### Crystals of three elements and their mean nearest-neighbour distance and density

We ran AM05 calculations in VASP on 6 crystals of three elements, and what you see in the table are the resulting mean nearest-neighbour distance and density.

```
crystal,structure,mean nearest-neighbour distance (Å),density (g/cm³)
ThBiTe,P4/nmm,3.21,10.4
TiNbRu2,P4/mmm,2.65,9.7
TiVGe,I4/mmm,2.56,6.5
TaNbP4,Cm,2.44,7.1
Sc2GaC2,I4/mmm,2.03,4.5
SiGeO4,P2_1,1.67,2.9
```

There's a tendency here. Where the mean nearest-neighbour distance is larger, the density is usually higher as well. Against the trend, TiVGe has a larger mean nearest-neighbour distance than TaNbP4, 2.56 Å against 2.44 Å, and a density that is lower, 6.5 g/cm³ against 7.1 g/cm³.